### Computed mean nearest-neighbour distance and surface energy across films that contain rubidium

Here you will find 14 films that contain rubidium together with their mean nearest-neighbour distance and surface energy. Every value comes from a PET-OMat-S calculation run in UPET 0.3.1.

| crystal | crystal structure | film | mean nearest-neighbour distance (Å) | surface energy (J/m²) |
|---|---|---|---|---|
| Rb2Pd3Se4(010) | Fddd | 11.3 Å | 2.678 | 0.605 |
| Rb3Bi(0001) | P6_3/mmc | 11.6 Å | 3.843 | 0.130 |
| RbKLa2Te4(010) | C2/m | 4.7 Å | 3.204 | 0.326 |
| RbMnBr3(10-10) | P6_3/mmc | 6.6 Å | 2.854 | 0.051 |
| RbLi4La(11-20) | P6/mmm | 7.8 Å | 3.231 | 0.238 |
| RbC8(10-10) | P6/mmm | 17.2 Å | 1.610 | 2.379 |
| RbBSe3(001) | P2_1/c | 8.9 Å | 2.324 | 0.159 |
| RbKIBr(110) | P4/mmm | 10.6 Å | 3.503 | 0.083 |
| Rb3As(0001) | P6_3/mmc | 5.4 Å | 3.736 | 0.152 |
| RbFeCl3(10-10) | P6_3/mmc | 12.2 Å | 2.657 | 0.064 |
| RbKCl2(110) | P4/mmm | 16.4 Å | 3.229 | 0.102 |
| Rb2S(111) | antifluorite | 4.5 Å | 3.399 | 0.152 |
| RbTiPBr2(11-20) | P-6m2 | 6.3 Å | 2.653 | 0.073 |
| Rb2TiCl6(111) | Fm-3m | 5.9 Å | 2.603 | 0.048 |

The mean nearest-neighbour distance does not follow the surface energy in any obvious pattern within this set. The largest mean nearest-neighbour distance in this set belongs to Rb3Bi(0001) (3.843 Å). The smallest belongs to RbC8(10-10) (1.610 Å).